### Calculated mean nearest-neighbour distance and surface energy for films with (111) faces

The table lists the mean nearest-neighbour distance and surface energy of 10 films with (111) faces, calculated with PET-OMAD-S in UPET 0.3.1.

```
crystal     crystal structure    film  mean nearest-neighbour distance (Å)  surface energy (J/m²)
TiPt3(111)         Cu3Au type  13.5 Å                                 2.66                  1.789
LuIn3(111)         Cu3Au type  10.4 Å                                 3.14                  0.662
Al3Ag(111)         Cu3Au type   4.7 Å                                 2.85                  0.744
Pd(111)                   fcc   4.6 Å                                 2.74                  1.583
Rh2P(111)        antifluorite  19.0 Å                                 2.36                  1.935
Sn(111)                   fcc  10.9 Å                                 3.24                  0.367
V(111)                    bcc   3.4 Å                                 2.27                  2.753
LaB6(111)               Pm-3m   7.2 Å                                 1.83                  1.555
Ru(111)                   fcc  19.8 Å                                 2.61                  2.470
Mo(111)                   bcc   6.4 Å                                 2.58                  3.283
```

The mean nearest-neighbour distance and the surface energy largely move in opposite directions. Ru(111) and LaB6(111) go against this tendency: Ru(111) has the larger mean nearest-neighbour distance (2.61 Å against 1.83 Å), yet its surface energy is higher (2.470 J/m² against 1.555 J/m²). Of all entries, Mo(111) reaches the highest surface energy (3.283 J/m²), while Sn(111) stays at the lowest (0.367 J/m²).